The table lists the change in volume per atom, density of states near the Fermi level and distance to the site's neighbours of 9 point defects in crystals that contain phosphorus. All values were calculated with PBE in CP2K.

```
crystal     crystal structure                                           defect  change in volume (%)  DOS within 0.4 eV of the Fermi level (states/eV per atom)  mean distance to neighbours (Å)
Al3PN2                   P3m1                                            25% C                   0.6                                                      0.122                           1.9486
ScAl2P3                 P-6m2                        C-doped, cell of 24 atoms                  -3.6                                                      0.293                           2.2525
In3AsPN                  P3m1                        C-doped, cell of 24 atoms                  -0.3                                                      0.151                           2.3103
SrIrP                   P2_13                                         12.5% As                   1.4                                                      0.250                           2.4333
CaCuP                P6_3/mmc                                           25% Cd                   7.3                                                      0.255                           2.5411
Ta2AsP                   Imm2  11.1% Si, −1% biaxial strain in the (001) plane                   0.1                                                      0.222                           2.5686
TaNb3As2P2               Pmm2                                         12.5% Si                  -0.2                                                      0.304                           2.5911
BaPtP                   P2_13                                         12.5% Te                   3.8                                                      0.406                           2.7759
Li4Fe4As3P               Amm2                                         12.5% Au                   0.7                                                      0.617                           2.8191
```

- Crystals with a larger distance to the site's neighbours mostly have a higher density of states near the Fermi level as well.
- Ta2AsP with 11.1% Si is an exception. Its distance to the site's neighbours is larger than that of C-doped ScAl2P3, 2.5686 Å against 2.2525 Å. Yet its density of states near the Fermi level is lower, 0.222 states/eV per atom against 0.293 states/eV per atom.
- In distance to the site's neighbours, Li4Fe4As3P with 12.5% Au leads the table with 2.8191 Å. Al3PN2 with 25% C comes last with 1.9486 Å.